**Point defects in crystals that contain aluminium: calculated density of states near the Fermi level and change in volume per atom**

Below are calculated values of the density of states near the Fermi level and change in volume per atom for 10 point defects in crystals that contain aluminium. The method is r2SCAN, and the program is VASP 6.6.1.

| crystal | crystal structure | defect | DOS within 0.4 eV of the Fermi level (states/eV per atom) | change in volume (%) |
|---|---|---|---|---|
| Al2Ga4As3N3 | P3m1 | Zn-doped, cell of 36 atoms | 0.073 | -0.90 |
| AlMoB | Cmcm | 10% Ga | 0.205 | -0.01 |
| NbAlRu2 | P4/mmm | 25% Ga | 0.277 | 0.15 |
| ZrAl2 | P6_3/mmc | Zn-doped, cell of 36 atoms | 0.372 | -0.30 |
| CaAl2 | cubic Laves | 12.5% Zr | 0.410 | -2.83 |
| Ba5Al5Pb | P-6m2 | In-doped, cell of 33 atoms | 0.417 | 0.69 |
| AlGaNi2 | Heusler | Zn-doped, cell of 32 atoms | 0.450 | 0.01 |
| AlNi | P3m1 | 16.7% Fe | 0.573 | 1.16 |
| Ti3Al2Cu2 | I4mm | 10% Pt | 0.642 | 0.65 |
| Ti3AlC | Pm-3m | 14.3% Pb | 0.699 | 0.89 |

At the top of the range in change in volume per atom stands AlNi with 16.7% Fe, with 1.16 %. At the bottom stands CaAl2 with 12.5% Zr, with -2.83 %. Most crystals with a larger change in volume per atom also have a higher density of states near the Fermi level. The rule is not strict. Compare AlMoB with 10% Ga with CaAl2 with 12.5% Zr. The change in volume per atom is larger for AlMoB with 10% Ga (-0.01 %) than for CaAl2 with 12.5% Zr (-2.83 %). Still, the density of states near the Fermi level of AlMoB with 10% Ga is lower, at 0.205 states/eV per atom against 0.410 states/eV per atom.